Using r2SCAN in VASP 6.6.1, we computed the density and band gap of 9 crystals of space group Pnma. The table summarizes what came out.

<table>
<tr><th>crystal</th><th>density (g/cm³)</th><th>band gap (eV)</th></tr>
<tr><td>CrP</td><td>5.7</td><td>0.0</td></tr>
<tr><td>ZrRuSi</td><td>7.6</td><td>0.0</td></tr>
<tr><td>Ca2Pb</td><td>4.9</td><td>0.3</td></tr>
<tr><td>YPt</td><td>10.7</td><td>0.0</td></tr>
<tr><td>ThPd</td><td>11.5</td><td>0.0</td></tr>
<tr><td>Nb2C</td><td>7.8</td><td>0.0</td></tr>
<tr><td>TiGe</td><td>6.3</td><td>0.0</td></tr>
<tr><td>NaSbO3</td><td>5.7</td><td>2.1</td></tr>
<tr><td>NaCdSb</td><td>5.3</td><td>0.4</td></tr>
</table>

- The table shows an inverse tendency between band gap and density. A larger band gap mostly comes with a lower density.
- When NaSbO3 and Ca2Pb are compared, the tendency is reversed: NaSbO3 has the larger band gap, 2.1 eV against 0.3 eV, yet its density is higher, 5.7 g/cm³ against 4.9 g/cm³.
- The density spans a range from 4.9 g/cm³ for Ca2Pb up to 11.5 g/cm³ for ThPd.